The following entries cover 13 crystals of space group C2/m that contain selenium. Their density and volume per atom are calculated values, obtained with PBE in VASP. Mean atomic masses are derived from the formulae, not from the calculations.

| crystal | density (g/cm³) | mean atomic mass (u) | volume per atom (Å³) |
|---|---|---|---|
| PrYSe3 | 4.2 | 93.3 | 37.08 |
| Mg5Se2 | 2.7 | 39.9 | 24.15 |
| Si4Se3 | 4.2 | 49.9 | 19.67 |
| Mg3Se4 | 4.1 | 55.5 | 22.26 |
| NbSnSe4 | 5.2 | 87.9 | 28.20 |
| Bi2Se3 | 7.0 | 131.0 | 31.29 |
| Ga2SeS3 | 4.1 | 52.4 | 21.19 |
| Ge2Sb2Se | 5.0 | 93.6 | 30.83 |
| HfSn3Se8 | 5.3 | 97.2 | 30.52 |
| Sb2Se5 | 5.6 | 91.2 | 27.06 |
| Ti3Se | 3.7 | 55.6 | 25.28 |
| Nb2PdSe4 | 7.1 | 86.9 | 20.24 |
| MnBi4Se7 | 7.2 | 120.3 | 27.61 |

As a rule, though not without exceptions, the crystals whose mean atomic mass is higher also have the higher density. The tendency does not hold for Ge2Sb2Se and Nb2PdSe4. With a mean atomic mass of 93.6 u, Ge2Sb2Se exceeds Nb2PdSe4 (86.9 u), while its density of 5.0 g/cm³ is lower than the 7.1 g/cm³ of Nb2PdSe4. Its atoms taking up more room (30.83 Å³ per atom against 20.24 Å³), Ge2Sb2Se is less dense than Nb2PdSe4 in spite of being made of heavier atoms. Because density is mean atomic mass divided by volume per atom, the difference in volume decides the matter. A further exception is found in Ti3Se and Si4Se3. Although the mean atomic mass of Ti3Se is higher, at 55.6 u compared with 49.9 u, its density (3.7 g/cm³) is lower than that of Si4Se3 (4.2 g/cm³). Density equals mean atomic mass divided by volume per atom. For Ti3Se the volume per atom is 25.28 Å³, against 19.67 Å³ for Si4Se3, and this is enough to make Ti3Se the less dense crystal even though its atoms are heavier. NbSnSe4 and Nb2PdSe4 have almost the same mean atomic mass (87.9 u and 86.9 u), but their densities differ clearly: 5.2 g/cm³ against 7.1 g/cm³.